Change in volume per atom and maximum atomic spin moment in a set of point defects in crystals that contain copper

The table gives calculated change in volume per atom and maximum atomic spin moment for 10 point defects in crystals that contain copper. The calculations were done in the unnamed plane-wave code at the PBE level.

| crystal | crystal structure | defect | change in volume (%) | max. spin moment of an atom (μB) |
|---|---|---|---|---|
| Co2Cu3 | R-3m | 12.5% Ni | −0.13 | 1.65 |
| Al4CuRu | P4/nmm | Mn-doped, cell of 24 atoms | 0.19 | 2.40 |
| Cr4AlCuS8 | F-43m | Ni-doped, cell of 28 atoms | −1.08 | 2.65 |
| AlCuSnO4 | Imma | 12.5% N | −0.33 | 0.33 |
| Zn2Cu5 | R-3m | 25% Mn | −0.65 | 2.79 |
| LaCuO2 | R-3m | 25% Zn | 1.20 | 0.10 |
| Al7Co4Cu3 | P3m1 | 16.7% Cd | 3.28 | 1.22 |
| Al2NiCu | Cm | 11.1% Fe | −0.43 | 0.89 |
| CuO | P6_3mc | B-doped, cell of 36 atoms | −3.65 | 0.30 |
| Al2CuIr | Cmme | Fe-doped, cell of 32 atoms | −0.22 | 2.81 |

Looking at the change in volume per atom, the two ends are Al7Co4Cu3 with 16.7% Cd (3.28 %) and B-doped CuO (−3.65 %). We looked for a link between the maximum atomic spin moment and the change in volume per atom, but in this table there is no clear one.